Log entry, crystals that contain strontium: volume per atom and net spin moment per atom

We ran PBE calculations in VASP 6.6.1 on 8 crystals that contain strontium and collected their volume per atom and net spin moment per atom in the table below. No calculation is needed for the mean atomic mass: it follows from the chemical formula.

| crystal | structure | volume per atom (Å³) | mean atomic mass (u) | net moment per atom (μB) |
|---|---|---|---|---|
| SrCdNi | Pnma | 23.5 | 86.24 | 0.000 |
| Sr2CoAg | Pnma | 29.4 | 85.51 | 0.000 |
| SrNiGe | Pnma | 22.9 | 72.98 | 0.000 |
| SrCo9Sn2 | P4/mbm | 14.2 | 71.29 | 1.016 |
| SrYCo14Ni3 | R3m | 12.9 | 61.98 | 1.196 |
| SrNi9As2P3 | P6_3/mmc | 13.8 | 57.24 | 0.000 |
| Sr5Mn14B6C4 | Fmmm | 12.4 | 45.52 | 0.856 |
| Sr2CrO4 | I4/mmm | 13.2 | 41.60 | 0.286 |

Split the table in two: the 3 crystals that contain cobalt average 0.737 μB in net spin moment per atom, and the rest average 0.228 μB. Crystals with a larger net spin moment per atom tend to have a smaller volume per atom, though this is a tendency and not a strict rule. Take SrCo9Sn2 (net spin moment per atom 1.016 μB, volume per atom 14.2 Å³) and Sr2CrO4 (net spin moment per atom 0.286 μB, volume per atom 13.2 Å³). The first has the larger net spin moment per atom, but its volume per atom is larger, which goes against the trend.